Calculated elastic constant C44, Young's modulus and Fermi velocity for crystals of two elements

Each of the 18 crystals of two elements in the table was calculated with PBEsol in VASP, and the table gives the resulting elastic constant C44, Young's modulus and Fermi velocity.

```
crystal             C44 (GPa)  Young's modulus (GPa)  mean Fermi velocity (×10⁵ m/s)
NiIr (P4/mmm)          205.04                  377.3                           3.944
Mn3Si (Cu3Au type)     158.17                  205.4                           1.993
NbFe3 (Cu3Au type)     137.12                  236.1                           3.472
MnPt (P4/mmm)          114.34                  198.2                           4.972
TaCu (P4/mmm)          112.66                  168.9                           5.252
TaZn3 (Cu3Au type)     103.37                  207.4                           5.945
V2Sn (I4/mmm)           97.99                  209.6                           3.270
GdPt3 (Cu3Au type)      95.70                  211.9                           4.153
CuIr3 (P-6m2)           91.75                  355.5                           3.991
MgTi (CsCl type)        78.82                   89.7                           2.052
Al2Pt (P4/mmm)          57.21                  125.5                           7.963
Ga2Cu (CdI2 type)       50.11                   89.7                          10.931
LuGa3 (Cu3Au type)      45.43                  113.0                           7.902
Al3Ag (P4/mmm)          40.85                  107.7                          11.103
YAg2 (I4/mmm)           36.84                   88.6                           5.721
LaCu (CsCl type)        22.61                   50.0                           4.616
MnTe (zinc blende)      12.63                   25.8                           2.007
TiGe (rock salt)         5.40                   81.9                           3.560
```

In Young's modulus, the table spans from MnTe, at 25.8 GPa, up to NiIr, at 377.3 GPa. As a rule, though not without exceptions, the elastic constant C44 is higher for crystals whose Young's modulus is higher. A departure from this pattern is seen for CuIr3 and Mn3Si. Their Young's moduli are 355.5 GPa and 205.4 GPa, so CuIr3 has the higher Young's modulus, but the elastic constants C44 are 91.75 GPa and 158.17 GPa, so the elastic constant C44 of CuIr3 is lower. Here, too, the tendency does not hold. For GdPt3, the Young's modulus is higher than for MnPt (211.9 GPa and 198.2 GPa), whereas the elastic constant C44 is lower (95.70 GPa and 114.34 GPa).